Below are 8 crystals of two elements with their density of states near the Fermi level, bulk modulus and elastic constant C33. All values were calculated in SIESTA at the AM05 level.

```
crystal  structure  DOS within 0.2 eV of the Fermi level (states/eV per atom)  bulk modulus (GPa)  C33 (GPa)
NaIn2       P6/mmm                                                        0.5               28.36         31
NaAg2       P6/mmm                                                        0.3               57.12        127
NaAu2       P6/mmm                                                        0.2               87.61        183
NiSb     NiAs type                                                        0.5              128.61        194
PtSb     NiAs type                                                        0.4              134.75        250
AlNi          R-3m                                                        0.4              159.19        364
NbN        WC type                                                        0.1              335.10        810
TaN        WC type                                                        0.0              365.58        868
```

The highest bulk modulus in the table is that of TaN (365.58 GPa), the lowest that of NaIn2 (28.36 GPa). The order by elastic constant C33 and the order by bulk modulus are identical for every entry. Taking only the 3 crystals that contain sodium gives a mean bulk modulus of 57.70 GPa. All other entries give 224.65 GPa.